# Density and volume per atom for a set of crystals of space group Cmmm that contain oxygen

I calculated the density and volume per atom of 19 crystals of space group Cmmm that contain oxygen with PBE in the unnamed plane-wave code, and the results are in the table below. The mean atomic mass needs no calculation of this kind, since it follows from the formula of each crystal. As a rule, PBE overestimates volumes slightly compared with measurements, and the densities come out slightly too low as a result.

| crystal | density (g/cm³) | volume per atom (Å³) | mean atomic mass (u) |
|---|---|---|---|
| BiSbSe2O2 | 6.66 | 21.651 | 87 |
| TiSnO4 | 5.49 | 11.616 | 38 |
| TaTeO | 9.55 | 18.820 | 108 |
| HfSiO4 | 7.19 | 10.418 | 45 |
| WMoO4 | 8.50 | 11.190 | 57 |
| Ti3WO8 | 5.77 | 10.917 | 38 |
| GeSnO4 | 6.35 | 11.134 | 43 |
| BiPSe2O2 | 6.06 | 19.617 | 72 |
| CoNi3O4 | 6.54 | 9.497 | 37 |
| ZnPt3O6 | 10.72 | 11.570 | 75 |
| Sn3PbO8 | 7.31 | 13.094 | 58 |
| TaBiSe2O2 | 7.81 | 20.535 | 97 |
| Nb2O5 | 4.48 | 14.072 | 38 |
| BiSbTe2O2 | 6.97 | 24.547 | 103 |
| NbCrO4 | 5.26 | 10.997 | 35 |
| MoSeO6 | 4.14 | 13.595 | 34 |
| Ba3Ru2SnO9 | 7.10 | 13.669 | 58 |
| Zr3HfO8 | 6.17 | 13.015 | 48 |
| Ba3Nb2SnO9 | 6.70 | 14.215 | 57 |

BiSbTe2O2 has the largest volume per atom in the table, 24.547 Å³, and CoNi3O4 the smallest, 9.497 Å³. There is a general tendency for the volume per atom and the mean atomic mass to rise together, though not in every case. MoSeO6 and HfSiO4 go against this. The volume per atom of MoSeO6 is larger (13.595 Å³ against 10.418 Å³), but its mean atomic mass is lower than that of HfSiO4 (34 u against 45 u). TiSnO4 and ZnPt3O6 have nearly the same volume per atom (11.616 Å³ and 11.570 Å³), but clearly different mean atomic masses: 38 u against 75 u.